Outward shift of the neighbours and maximum shift of a host atom for boron vacancies: calculated values

For 13 boron vacancies, we calculated outward shift of the neighbours and maximum shift of a host atom with PBEsol as implemented in GPAW, and the results are collected below.

| crystal | crystal structure | defect | mean outward shift of neighbours (Å) | max. shift of a host atom (Å) |
|---|---|---|---|---|
| LiBTeS | Pmm2 | B vacancy, cell of 31 atoms | 0.265 | 0.28 |
| B2PN | P3m1 | B vacancy (3-fold site), cell of 35 atoms | 0.366 | 0.37 |
| WMoB4 | P-3m1 | B vacancy (site 4 of 4), cell of 47 atoms | -0.081 | 0.08 |
| MgHfB4 | Pmmm | B vacancy (site 1 of 2), cell of 23 atoms | 0.158 | 0.23 |
| B4C | R-3m | B vacancy (next to 5 B and 1 C), cell of 29 atoms | 0.062 | 0.18 |
| CeB6 | Pm-3m | B vacancy, cell of 27 atoms | -0.055 | 0.09 |
| LaPbB12 | P4/mmm | B vacancy (site 1 of 3), cell of 27 atoms | 0.030 | 0.23 |
| BP | zinc blende | B vacancy, cell of 53 atoms | -0.007 | 0.01 |
| TaMo2B6 | P6/mmm | B vacancy (site 2 of 2), cell of 35 atoms | -0.024 | 0.08 |
| MgAlB4 | Immm | B vacancy, cell of 23 atoms | 0.122 | 0.16 |
| B2SbAs | P-4m2 | B vacancy, cell of 31 atoms | -0.070 | 0.21 |
| B6P | R-3m | B vacancy (next to 5 B and 1 P), cell of 27 atoms | 0.018 | 0.10 |
| W2B | I4/mcm | B vacancy, cell of 23 atoms | -0.030 | 0.05 |

The maximum shift of a host atom and the outward shift of the neighbours move in the same direction for most of these crystals, with a larger maximum shift of a host atom generally meaning a larger outward shift of the neighbours. The tendency does not hold for the B vacancy in B2SbAs and the B vacancy in BP. The maximum shift of a host atom is 0.21 Å for the B vacancy in B2SbAs and 0.01 Å for the B vacancy in BP, while the outward shift of the neighbours is -0.070 Å and -0.007 Å respectively, so the outward shift of the neighbours of the B vacancy in B2SbAs is smaller.